**Computed change in volume per atom and distance to the site's neighbours for point defects in crystals that contain silicon**

We calculated the change in volume per atom and distance to the site's neighbours of 6 point defects in crystals that contain silicon with vdW-DF-C09 in SIESTA 5.4.2 and list the results below.

```json
[
  {"crystal": "HfNbSiGeO8", "crystal structure": "I-4m2", "defect": "4.17% N", "change in volume (%)": -0.1, "mean distance to neighbours (Å)": 1.69},
  {"crystal": "SiGe", "crystal structure": "Imm2", "defect": "20% As", "change in volume (%)": 1.2, "mean distance to neighbours (Å)": 2.52},
  {"crystal": "Zn2SiSnN4", "crystal structure": "Pc", "defect": "12.5% Al", "change in volume (%)": 0.3, "mean distance to neighbours (Å)": 1.92},
  {"crystal": "SiGe5Sn2", "crystal structure": "P3m1", "defect": "12.5% In", "change in volume (%)": -0.1, "mean distance to neighbours (Å)": 2.58},
  {"crystal": "CaSi2", "crystal structure": "R-3m", "defect": "12.5% Sc", "change in volume (%)": -2.7, "mean distance to neighbours (Å)": 2.91},
  {"crystal": "Si5GeSn4", "crystal structure": "Cm", "defect": "25% Sb", "change in volume (%)": 0.6, "mean distance to neighbours (Å)": 2.67}
]
```

Across the table, the change in volume per atom varies without evident dependence on the distance to the site's neighbours. The smallest change in volume per atom, -2.7 %, belongs to CaSi2 with 12.5% Sc, and the largest, 1.2 %, to SiGe with 20% As.